VASP calculations with PBEsol provided the density and mean nearest-neighbour distance of the 16 crystals of four elements in the table. Unlike the other columns, the mean atomic mass is obtained directly from the formula and not from the calculations.

```
crystal     structure  density (g/cm³)  mean atomic mass (u)  mean nearest-neighbour distance (Å)
BaZrB2O6          R-3            4.402                  34.6                                 1.59
ZrSi3Ge2N8         Cc            4.219                  30.9                                 1.77
Mg4AlInB12       Immm            3.563                  20.5                                 2.00
LiLaTi2O6      P4/mmm            4.892                  33.8                                 2.07
LaEuTi2O6      P4/mmm            6.778                  48.3                                 2.10
Zr2TiNb2N5       R-3m            7.503                  48.6                                 2.19
Hf3W3Si2C4       P3m1           12.771                  99.3                                 2.27
Zn2InCuS4       I-42m            4.540                  54.7                                 2.31
BeHg2SeS2       I-4m2            6.924                  92.2                                 2.38
Al4NiCu2Ag       Pmmm            6.241                  50.2                                 2.55
TaAlCoRu         Pmmm           11.194                  92.0                                 2.60
ZrPtSiP        P4/nmm            9.000                  86.3                                 2.61
Sn4Te2SeS5         Cm            5.185                  80.8                                 2.65
GaSbTe2Se          C2            6.099                 105.1                                 2.67
LaLuMgGe2        Cmmm            7.036                  96.7                                 2.78
InCdTeSe       P4/mmm            6.999                 108.5                                 2.93
```

Crystals with a higher mean atomic mass generally have a higher density as well. Although GaSbTe2Se has a higher mean atomic mass than Zr2TiNb2N5 (105.1 u and 48.6 u), its density of 6.099 g/cm³ is lower than the 7.503 g/cm³ of Zr2TiNb2N5. Although its atoms are heavier, GaSbTe2Se is the less dense of the two because they occupy more space, with a volume per atom of 28.621 Å³ against 10.759 Å³ for Zr2TiNb2N5. Among the crystals, the 3 that contain silicon average 8.663 g/cm³ in density, against 6.258 g/cm³ for the remainder. Hf3W3Si2C4 has the highest density in the table, 12.771 g/cm³. The lowest value, 3.563 g/cm³, belongs to Mg4AlInB12.